## Crystals that contain phosphorus and their calculated density of states near the Fermi level and Fermi velocity

I ran PW91 calculations in VASP for 9 crystals that contain phosphorus, and the table gives the resulting density of states near the Fermi level and Fermi velocity. The crystal structures had been relaxed with PBE before these calculations. Note that the mean atomic mass column comes from the chemical formula, not from the calculations.

| crystal | structure | mean atomic mass (u) | DOS within 0.2 eV of the Fermi level (states/eV per atom) | mean Fermi velocity (×10⁵ m/s) |
|---|---|---|---|---|
| Fe2SbP | P-6m2 | 66 | 0.938 | 2.969 |
| Fe2AsP | P-6m2 | 54 | 1.025 | 2.671 |
| TaMnP2 | P-3m1 | 74 | 0.554 | 3.204 |
| Fe2BiP | P-6m2 | 88 | 1.241 | 1.927 |
| Fe2GeP | P-6m2 | 54 | 0.667 | 3.269 |
| TaNbAsP | Imm2 | 95 | 0.151 | 3.308 |
| VMnP2 | P-3m1 | 42 | 0.770 | 2.436 |
| MoP | WC type | 63 | 0.406 | 6.001 |
| NbMnP2 | P-3m1 | 52 | 0.603 | 2.994 |

- As a rule, though not without exceptions, a higher Fermi velocity goes together with a lower density of states near the Fermi level in this table.
- Compare Fe2SbP with VMnP2. The Fermi velocity is 2.969 ×10⁵ m/s for Fe2SbP and 2.436 ×10⁵ m/s for VMnP2, so it is higher for Fe2SbP, yet the density of states near the Fermi level of Fe2SbP, 0.938 states/eV per atom, is higher than the 0.770 states/eV per atom of VMnP2.
- Although the Fermi velocity is almost identical for Fe2GeP (3.269 ×10⁵ m/s) and TaNbAsP (3.308 ×10⁵ m/s), the density of states near the Fermi level differs markedly: 0.667 states/eV per atom against 0.151 states/eV per atom.